## Crystals that contain aluminium: estimated Vickers hardness, Poisson's ratio and band gap

Calculated values of estimated Vickers hardness, Poisson's ratio and band gap are tabulated for 6 crystals that contain aluminium. The method is PW91 and the program SIESTA. The mean atomic mass column is obtained from the formula, not from the calculations.

\begin{tabular}{lrrrrr}
\hline
crystal & structure & estimated Vickers hardness (GPa) & Poisson's ratio & mean atomic mass (u) & band gap (eV) \\
\hline
Al3P2N & I-4m2 & 8.41 & 0.265 & 26 & 0.83 \\
Al3As2N & I-4m2 & 7.20 & 0.269 & 41 & 0.22 \\
Al4As3P & Cm & 6.37 & 0.254 & 45 & 1.52 \\
AlIn2SbP2 & I-4m2 & 4.33 & 0.283 & 73 & 0.28 \\
GaAlSb2 & P3m1 & 4.23 & 0.250 & 85 & 0.17 \\
AlIn2SbAs2 & I-4m2 & 3.88 & 0.278 & 88 & 0.00 \\
\hline
\end{tabular}

No consistent trend connects the band gap with the Poisson's ratio in the table.